# Survey of formation energy and mean nearest-neighbour distance across crystals that contain germanium

The table below gives the formation energy and mean nearest-neighbour distance of 8 crystals that contain germanium, calculated with MACE-MPA-0 in MACE. Of the quantities tabulated, only the mean atomic mass is obtained from the formula rather than calculated.

| crystal | structure | mean atomic mass (u) | formation energy (eV/atom) | mean nearest-neighbour distance (Å) |
|---|---|---|---|---|
| BaAlGe | P-6m2 | 79.0 | -0.4789 | 2.894 |
| Ge2Sn2TeO | P4mm | 87.7 | -0.1074 | 2.762 |
| CaAlGe | P-6m2 | 46.6 | -0.4383 | 2.732 |
| CaRu2Ge2 | I4/mmm | 77.5 | -0.5199 | 2.627 |
| Al3Pd4Ge | R3 | 72.4 | -0.7864 | 2.594 |
| MgGeN2 | Pna2_1 | 31.2 | -0.6452 | 1.935 |
| ZrSiGe2O8 | P2/m | 32.7 | -2.3741 | 1.885 |
| Sc2Ge2O7 | C2/m | 31.6 | -2.7059 | 1.822 |

The mean nearest-neighbour distance ranges from 1.822 Å for Sc2Ge2O7 up to 2.894 Å for BaAlGe. The formation energy and the mean nearest-neighbour distance broadly rise together: entries whose formation energy is higher mostly have a mean nearest-neighbour distance that is larger too. One departure from the trend involves Ge2Sn2TeO and BaAlGe. The formation energy is -0.1074 eV/atom for Ge2Sn2TeO and -0.4789 eV/atom for BaAlGe, whereas the mean nearest-neighbour distance is 2.762 Å and 2.894 Å respectively, so the mean nearest-neighbour distance of Ge2Sn2TeO is smaller despite its higher formation energy.